This section collects the maximum shift of a host atom, outward shift of the neighbours and defect formation energy of 12 point defects in crystals that contain niobium. Every value was obtained from MACE-MPA-0 calculations carried out in MACE 0.3.16.

\begin{tabular}{lrrrrr}
\hline
crystal & crystal structure & defect & max. shift of a host atom (Å) & mean outward shift of neighbours (Å) & defect formation energy (eV) \\
\hline
Y2TaNbO8 & C2 & Nb vacancy, cell of 47 atoms & 0.403 & 0.25 & 15.7 \\
Ba2ZrNbO6 & P4/mmm & Ba vacancy, cell of 29 atoms & 0.143 & 0.08 & 2.4 \\
TiNbC2 & R-3m & C vacancy, cell of 27 atoms & 0.135 & 0.11 & 0.3 \\
Ti2NbN3 & C2/m & N vacancy (site 3 of 4), cell of 23 atoms & 0.080 & 0.03 & 1.7 \\
TaNbP2 & Cm & P-on-Ta antisite (site 1 of 3), cell of 36 atoms & 0.079 & -0.01 & 3.0 \\
HfNbCN & R3m & C vacancy, cell of 27 atoms & 0.077 & 0.07 & 1.3 \\
TiNbAl6 & C2/m & Al vacancy (next to 8 Al, 2 Nb and 2 Ti), cell of 23 atoms & 0.047 & -0.02 & 2.2 \\
KNbO3 & R3m & K vacancy, cell of 34 atoms & 0.041 & 0.03 & 3.6 \\
Ba3HfNb2O9 & P4/mmm & O vacancy (site 4 of 4), cell of 29 atoms & 0.039 & -0.04 & 5.8 \\
NbMo & Cmmm & Mo vacancy, cell of 31 atoms & 0.038 & 0.00 & 3.3 \\
NbWMo2 & Cmm2 & Mo vacancy (14-fold site), cell of 35 atoms & 0.028 & -0.01 & 3.5 \\
TiTaNbC3 & Cm & Ta-on-Ti antisite, +0.75\% biaxial strain in the (10-10) plane, cell of 24 atoms & 0.017 & 0.01 & 0.6 \\
\hline
\end{tabular}

Of the crystals listed, the Nb vacancy in Y2TaNbO8 has the largest maximum shift of a host atom (0.403 Å), while the smallest maximum shift of a host atom belongs to the Ta-on-Ti antisite in TiTaNbC3 (0.017 Å). In these crystals, a larger maximum shift of a host atom generally goes along with a larger outward shift of the neighbours.

A counterexample is provided by the Al vacancy in TiNbAl6, whose maximum shift of a host atom of 0.047 Å is larger than the 0.017 Å of the Ta-on-Ti antisite in TiTaNbC3, while its outward shift of the neighbours of -0.02 Å is smaller than that of the Ta-on-Ti antisite in TiTaNbC3, which is 0.01 Å. A further exception is found in the P-on-Ta antisite in TaNbP2 and the K vacancy in KNbO3. With 0.079 Å, the P-on-Ta antisite in TaNbP2 has a larger maximum shift of a host atom than the K vacancy in KNbO3, which has 0.041 Å, but the outward shift of the neighbours of the P-on-Ta antisite in TaNbP2, -0.01 Å, is smaller than the 0.03 Å of the K vacancy in KNbO3. Averaged over the 3 crystals that contain tantalum, the maximum shift of a host atom is 0.166 Å, compared with 0.070 Å for the others.

Only neutral defects are treated, and their energies are taken relative to the pure elements with which atoms are exchanged.